Each row of the table is one of 19 crystals that contain phosphorus. The columns give density and formation energy, calculated with PBE+D3(BJ) and the program CP2K 2026.2.

```
crystal       structure  density (g/cm³)  formation energy (eV/atom)
Al2PN               R3m              2.8                     −0.7217
Al2AsP           Pmn2_1              3.1                     −0.5256
GaB3P2N2             Cm              3.3                     −0.2477
Al4As3P            Pmm2              3.4                     −0.4628
Al2GaInP4          P3m1              3.5                     −0.4051
Al4In4P7N            Cm              3.9                     −0.3493
Al4Sb3P           P-43m              3.9                     −0.1681
Al2In4SbP5           Pm              4.4                     −0.2557
Al3In2As4P           Cm              4.4                     −0.3271
AlInSbP            P3m1              4.5                     −0.1908
P5I2               R-3m              4.5                      0.1606
Al2In2SbAs2P       Pmm2              4.6                     −0.2350
SnP               P-3m1              4.9                     −0.0181
Ga2PN             P-4m2              4.9                     −0.2872
InBPN               R3m              5.1                     −0.2166
GePbP2              R3m              5.2                      0.1603
In5AsP3N             Cc              5.2                     −0.0908
Ga2In5As6P          R3m              5.3                     −0.2021
In5SbAs3P            Cm              5.4                     −0.1463
```

The highest density in the table belongs to In5SbAs3P, at 5.4 g/cm³. The lowest belongs to Al2PN, at 2.8 g/cm³. There is a general trend between the density and the formation energy. It is not strict, but a higher density mostly means a higher formation energy.

An example against the trend is Ga2PN compared with Al4Sb3P. With 4.9 g/cm³ against 3.9 g/cm³, Ga2PN has the higher density. Its formation energy, however, is lower: −0.2872 eV/atom against −0.1681 eV/atom. Of the crystals in the table, 10 contain aluminium. Their average density is 3.9 g/cm³. For the remaining crystals the average is 4.9 g/cm³. Two crystals can match in the density and still differ in the formation energy. For InBPN and GePbP2 the densities are 5.1 g/cm³ and 5.2 g/cm³. The formation energies are −0.2166 eV/atom and 0.1603 eV/atom.